This entry collects band gaps for 11 crystals that contain antimony. The values come from PBE+D3 calculations carried out in SIESTA. The geometries come from an earlier relaxation with PBEsol. Unlike the other columns, the mean atomic mass is fixed by the formula and was not calculated.

| crystal | band gap (eV) | mean atomic mass (u) |
|---|---|---|
| In5SbAs4 (I-4m2) | 0.000 | 99.6 |
| AlGaSbAs (Pmm2) | 0.278 | 73.3 |
| In5BiSb4 (R3m) | 0.000 | 127.0 |
| AlGaIn2Sb4 (I-4) | 0.347 | 101.7 |
| AlGa4Sb5 (R3m) | 0.307 | 91.5 |
| AlSb (zinc blende) | 1.266 | 74.4 |
| AlGaInSb3 (P3m1) | 0.000 | 96.1 |
| Al5GaSb6 (Pmm2) | 1.048 | 77.9 |
| KSbO3 (R-3) | 2.947 | 41.8 |
| Ga2InSb2P (Imm2) | 0.000 | 88.1 |
| GaInSb2 (Cm) | 0.000 | 107.0 |

- Among the 6 crystals that contain indium, the band gap averages 0.058 eV. Among the remaining crystals it averages 1.169 eV.
- On the whole, the mean atomic mass tends to be lower where the band gap is larger.
- AlGaIn2Sb4 and Ga2InSb2P run against this trend. The band gap of AlGaIn2Sb4 is larger (0.347 eV versus 0.000 eV), while its mean atomic mass is higher (101.7 u versus 88.1 u).